Calculations with r2SCAN+rVV10 in VASP give the elastic constant C11 and Young's modulus listed below for 14 crystals of two elements. Unlike the other columns, the mean atomic mass is not calculated but taken from the formula.

```
crystal             C11 (GPa)  Young's modulus (GPa)  mean atomic mass (u)
AlCo (CsCl type)        338.4                  334.6                  43.0
CoCl2 (R-3m)             83.9                   37.1                  43.3
SnO2 (Pa-3)             390.9                  308.9                  50.2
Al2Ru (I4/mmm)          330.9                  335.2                  51.7
HfO2 (fluorite)         615.8                  328.6                  70.2
WO2 (P6_3/mmc)          565.7                  175.4                  71.9
HgF2 (fluorite)         162.0                   59.0                  79.5
SnSe (P6_3mc)            78.5                   42.4                  98.8
ZrCd3 (Cu3Au type)      111.8                   93.2                 107.1
Nb3Au (Pm-3n)           371.4                  185.0                 118.9
HgTe (zinc blende)       52.4                   36.3                 164.1
NbIr3 (Cu3Au type)      571.1                  547.4                 167.4
Au3Pd (P-6m2)           235.5                   90.7                 174.3
PdBi2 (I4/mmm)           96.5                   45.2                 174.8
```

As a general tendency, the Young's modulus is higher where the elastic constant C11 is higher. An exception is found in WO2 and Al2Ru: although the elastic constant C11 of WO2 is higher (565.7 GPa against 330.9 GPa), its Young's modulus is lower than that of Al2Ru (175.4 GPa against 335.2 GPa). Although the elastic constant C11 of WO2 (565.7 GPa) is close to that of NbIr3 (571.1 GPa), their Young's modulus differs clearly: 175.4 GPa against 547.4 GPa. The Young's modulus is highest for NbIr3, at 547.4 GPa, and lowest for HgTe, at 36.3 GPa.